Crystals with the rock-salt structure compared by density, formation energy and volume per atom

UPET 0.3.1 calculations at the PET-OMAD-S level gave the density, formation energy and volume per atom of 10 crystals with the rock-salt structure shown in the table. Unlike the other columns, the mean atomic mass is not calculated but taken from the formula.

| crystal | mean atomic mass (u) | density (g/cm³) | formation energy (eV/atom) | volume per atom (Å³) |
|---|---|---|---|---|
| NaH | 12.0 | 1.445 | −0.208 | 13.79 |
| NbP | 61.9 | 6.459 | −0.677 | 15.92 |
| InTe | 121.2 | 6.932 | −0.297 | 29.03 |
| InSb | 118.3 | 7.159 | 0.005 | 27.44 |
| GaN | 41.9 | 7.388 | −0.181 | 9.41 |
| PbS | 119.6 | 7.718 | −0.550 | 25.74 |
| SiPb | 117.6 | 8.113 | 0.489 | 24.08 |
| BiSb | 165.4 | 8.790 | 0.017 | 31.24 |
| HgS | 116.3 | 9.561 | −0.075 | 20.20 |
| PbBi | 208.1 | 10.553 | 0.075 | 32.74 |

With 32.74 Å³, PbBi has the largest volume per atom in the table, while GaN has the smallest, 9.41 Å³. A larger volume per atom usually goes together with a higher mean atomic mass in this table. One exception is NaH. Its volume per atom is larger than that of GaN (13.79 Å³ against 9.41 Å³), but its mean atomic mass, 12.0 u, is lower than that of GaN, 41.9 u.